# Table of longitudinal speed of sound, mean nearest-neighbour distance and shear modulus for crystals of space group P2_1/c

The workflow computed longitudinal speed of sound, mean nearest-neighbour distance and shear modulus for 21 crystals of space group P2_1/c. It used PBEsol as the method and VASP 6.6.1 as the program. The results are collected in the following table.

```
crystal    longitudinal speed of sound (km/s)  mean nearest-neighbour distance (Å)  shear modulus (GPa)
FeAsS                                   7.222                               2.2245                130.2
OsAsS                                   5.923                               2.3470                123.6
HfGeO4                                  6.820                               1.9209                112.5
RuAsS                                   6.681                               2.3263                112.1
RuP4                                    7.921                               2.2115                108.1
HfO2                                    5.759                               2.0654                104.8
TiO2                                    8.509                               1.9136                102.5
ZrSnO4                                  7.318                               2.0725                 96.7
ZrO2                                    7.158                               2.0842                 90.6
PdPtAs4                                 5.112                               2.4528                 76.0
BaZrAl2O6                               6.869                               1.8703                 68.2
SrMgO4                                  6.445                               1.7357                 48.4
LiZnN                                   5.651                               1.9502                 45.8
AuP2                                    3.774                               2.2654                 36.1
Ca2ZrSnS6                               5.498                               2.5860                 32.5
LiCdN                                   4.544                               2.0777                 32.2
PdPtTe4                                 3.781                               2.7054                 28.1
KAgO2                                   4.494                               2.1509                 27.9
KAuO2                                   3.674                               2.1487                 24.0
PdPtSe2S2                               3.126                               2.2840                 21.1
Ag2Te                                   3.304                               2.8225                 18.2
```

As a rule, the longitudinal speed of sound is higher in crystals whose shear modulus is higher. The tendency does not hold for every pair. For OsAsS, the shear modulus is higher than for ZrSnO4 (123.6 GPa and 96.7 GPa), but the longitudinal speed of sound is lower (5.923 km/s and 7.318 km/s). A further exception concerns HfO2 and BaZrAl2O6. Of the two, HfO2 has the higher shear modulus: 104.8 GPa compared with 68.2 GPa. Yet the longitudinal speed of sound of HfO2 is lower than that of BaZrAl2O6: 5.759 km/s compared with 6.869 km/s. The mean shear modulus is 110.5 GPa for the 4 crystals that contain arsenic and 58.7 GPa for all others.